### Oxygen vacancies in crystals that contain oxygen: maximum shift of a host atom, defect formation energy, maximum gap near the Fermi level and outward shift of the neighbours

Listed below are 10 oxygen vacancies in crystals that contain oxygen with their maximum shift of a host atom, defect formation energy, maximum gap near the Fermi level and outward shift of the neighbours, as obtained from rev-vdW-DF2 calculations in VASP.

```
crystal    crystal structure                                                                defect  max. shift of a host atom (Å)  defect formation energy (eV)  max. gap near the Fermi level (eV)  mean outward shift of neighbours (Å)
MgSn3O4                 Pmm2                   O vacancy (next to 2 Mg and 2 Sn), cell of 31 atoms                            0.2                          5.04                                 0.4                                 0.058
MgO                rock salt                                           O vacancy, cell of 31 atoms                            0.0                          7.25                                 3.2                                 0.010
BiClO                 P4/nmm                                           O vacancy, cell of 23 atoms                            0.3                          4.07                                 1.6                                -0.029
MgPb3O4                 P4mm                             O vacancy (4-fold site), cell of 31 atoms                            0.1                          3.63                                 1.0                                -0.067
PbO                   P4/nmm  O vacancy, −1.5% biaxial strain in the (001) plane, cell of 31 atoms                            0.1                          3.64                                 0.3                                -0.069
Mg2CdSnO4                 Pm             O vacancy (next to 2 Cd, 1 Mg and 1 Sn), cell of 31 atoms                            0.4                          3.80                                 0.7                                -0.094
BiC2O3                  C2/m                             O vacancy (1-fold site), cell of 35 atoms                            0.6                          3.98                                 1.6                                -0.273
Hg2SO4                  P2/c                             O vacancy (site 1 of 2), cell of 27 atoms                            1.2                          2.36                                 2.0                                -0.317
ZnCdH4O4                P2/m                             O vacancy (1-fold site), cell of 29 atoms                            1.1                          3.36                                 2.6                                -0.936
NiH2O2                 P-3m1                                           O vacancy, cell of 44 atoms                            1.1                          3.34                                 0.5                                -1.054
```

The largest outward shift of the neighbours in the table belongs to the O vacancy in MgSn3O4 (0.058 Å), the smallest outward shift of the neighbours to the O vacancy in NiH2O2 (-1.054 Å). Crystals with a higher defect formation energy tend to have a larger outward shift of the neighbours. An exception is the O vacancy in BiC2O3: its defect formation energy is higher than that of the O vacancy in MgPb3O4 (3.98 eV against 3.63 eV), but its outward shift of the neighbours is smaller (-0.273 Å against -0.067 Å). Defect energies are for neutral defects, with atoms exchanged with the pure elements.